# Results for crystals of three elements: band gaps

The following 15 crystals of three elements are shown with band gaps. The calculations used PBE and were run in Elk 10.4.9. The mean atomic mass is fixed by the formula. It is not an output of the calculations.

<table>
<tr><th>crystal</th><th>band gap (eV)</th><th>mean atomic mass (u)</th></tr>
<tr><td>Li8SeS3 (Pm-3m)</td><td>3.090</td><td>19.2</td></tr>
<tr><td>ScHF2 (P4/mmm)</td><td>2.998</td><td>21.0</td></tr>
<tr><td>Mg2ZnO3 (P-3m1)</td><td>2.919</td><td>27.0</td></tr>
<tr><td>TiSnO4 (I-4m2)</td><td>2.323</td><td>38.4</td></tr>
<tr><td>AlGa2P3 (I-4m2)</td><td>1.675</td><td>43.2</td></tr>
<tr><td>BaTiO3 (cubic perovskite)</td><td>1.759</td><td>46.6</td></tr>
<tr><td>Sc3InN (Pm-3m)</td><td>0.000</td><td>52.7</td></tr>
<tr><td>GaInN2 (P-4m2)</td><td>0.192</td><td>53.1</td></tr>
<tr><td>GaIn3P4 (P-4m2)</td><td>0.565</td><td>67.3</td></tr>
<tr><td>SrNi2Ge2 (I4/mmm)</td><td>0.000</td><td>70.1</td></tr>
<tr><td>HfNbC2 (P4/mmm)</td><td>0.000</td><td>73.9</td></tr>
<tr><td>BaAg2O2 (P-3m1)</td><td>0.000</td><td>77.0</td></tr>
<tr><td>ScSn3As4 (Pm-3m)</td><td>0.000</td><td>87.6</td></tr>
<tr><td>TiCu2W (P4mm)</td><td>0.000</td><td>89.7</td></tr>
<tr><td>PbIBr (P4/nmm)</td><td>1.522</td><td>138.0</td></tr>
</table>

Where the band gap is larger, the mean atomic mass is mostly lower. Compare PbIBr and Sc3InN. The band gap is larger for PbIBr (1.522 eV) than for Sc3InN (0.000 eV). The mean atomic mass is higher for PbIBr (138.0 u) than for Sc3InN (52.7 u). Averaged over the 3 crystals that contain indium, the band gap is 0.252 eV. For the others it is 1.357 eV.